## Calculated band gap and refractive index of crystals that contain oxygen

Below are the band gap and refractive index of 12 crystals that contain oxygen. All values come from calculations with PBE in the unnamed plane-wave code. Before these calculations, the structures had been relaxed with PBEsol.

```
crystal    structure  band gap (eV)  long-wavelength refractive index
HfTiO4        I4_1/a           3.26                              2.41
ZrHf2TiO8        I-4           3.44                              2.35
ZrHfO4        I4_1/a           4.30                              2.31
La2O3          P-3m1           3.86                              2.20
MgTiO3           R-3           3.64                              2.17
ZrO2        I4_1/amd           3.97                              2.10
Na6S5O          P31m           0.96                              1.91
MgGeO3           R-3           4.00                              1.90
Li2PNO2       Cmc2_1           5.88                              1.73
Li2SO4          Fddd           6.28                              1.59
Na2CO3          C2/m           4.10                              1.54
Na2SO4          Fddd           5.21                              1.50
```

Crystals with a higher refractive index tend to have a smaller band gap, though not without exception. The trend does not hold for ZrHfO4 and Na6S5O. Although ZrHfO4 has the higher refractive index, 2.31 compared with 1.91, its band gap of 4.30 eV is larger than that of Na6S5O, 0.96 eV. No crystal in the table has a band gap above that of Li2SO4, which is 6.28 eV, and none has one below that of Na6S5O, which is 0.96 eV.